**Bulk modulus, density, mean nearest-neighbour distance and shear modulus in a set of crystals that contain barium**

We calculated the bulk modulus, density, mean nearest-neighbour distance and shear modulus of 7 crystals that contain barium with PET-MAD-S 1.6, using UPET 0.3.1. The results are summarized in the table.

\begin{tabular}{lrrrrr}
\hline
crystal & structure & bulk modulus (GPa) & density (g/cm³) & mean nearest-neighbour distance (Å) & shear modulus (GPa) \\
\hline
Ba2MgWO6 & Fm-3m & 128.40 & 7.2 & 2.137 & 83 \\
Ba2SeS3 & P1 & 34.45 & 4.0 & 2.522 & 13 \\
BaCl2 & fluorite & 31.13 & 3.5 & 3.178 & 12 \\
BaZrIn6 & P4/mmm & 48.72 & 7.3 & 3.220 & 25 \\
BaCaY2Mg8 & P3m1 & 30.35 & 2.7 & 3.249 & 20 \\
BaLaMg4 & F-43m & 30.77 & 3.3 & 3.370 & 18 \\
K5Ba2Sb3 & I4/mmm & 14.79 & 3.1 & 3.619 & 9 \\
\hline
\end{tabular}

In most cases, a crystal whose bulk modulus is higher also has a higher shear modulus. Compare Ba2SeS3 with BaCaY2Mg8: the bulk modulus is 34.45 GPa for Ba2SeS3 and 30.35 GPa for BaCaY2Mg8, so Ba2SeS3 has the higher bulk modulus. Its shear modulus, however, is lower, 13 GPa against 20 GPa.

Of all entries, K5Ba2Sb3 shows the lowest shear modulus, 9 GPa, while Ba2MgWO6 shows the highest, 83 GPa. The 3 crystals that contain magnesium have a mean shear modulus of 40 GPa, while the others have a mean of 15 GPa.